Here are 8 point defects in crystals that contain aluminium, each with its defect formation energy and gap between filled and empty levels. The numbers come from calculations with PBE, run in Quantum ESPRESSO 7.5.

| crystal | crystal structure | defect | defect formation energy (eV) | gap between filled and empty levels (eV) |
|---|---|---|---|---|
| Ga3AlN4 | P3m1 | Ga-on-Al antisite, cell of 32 atoms | 1.8 | 2.12 |
| ScAlGaN3 | Imm2 | Ga-on-Al antisite, cell of 30 atoms | 2.2 | 1.72 |
| Al2AsP | P-4m2 | As-on-P antisite, cell of 32 atoms | 0.3 | 1.29 |
| AlInSbAs | R3m | Sb-on-As antisite, cell of 28 atoms | 0.4 | 0.08 |
| Al2Ga2As3P | P3m1 | P interstitial, cell of 33 atoms | 2.6 | 0.00 |
| Sc6AlInN8 | Pmmm | N vacancy (next to 2 Al and 4 Sc), cell of 31 atoms | 3.3 | 0.00 |
| Al3SbAs2 | Imm2 | As vacancy, cell of 29 atoms | 3.9 | 0.00 |
| Al2SbAs | R3m | Al-on-Sb antisite, cell of 28 atoms | 2.3 | 0.00 |

- Crystals with a larger gap between filled and empty levels tend to have a lower defect formation energy.
- The Ga-on-Al antisite in Ga3AlN4 and the As-on-P antisite in Al2AsP break the pattern. The gap between filled and empty levels of the Ga-on-Al antisite in Ga3AlN4, 2.12 eV, is larger than the 1.29 eV of the As-on-P antisite in Al2AsP. Even so, its defect formation energy is higher: 1.8 eV against 0.3 eV.
- The As vacancy in Al3SbAs2 has the highest defect formation energy in the table. The lowest belongs to the As-on-P antisite in Al2AsP.

The defects are all neutral. Their energies are given for atoms exchanged with the pure elements.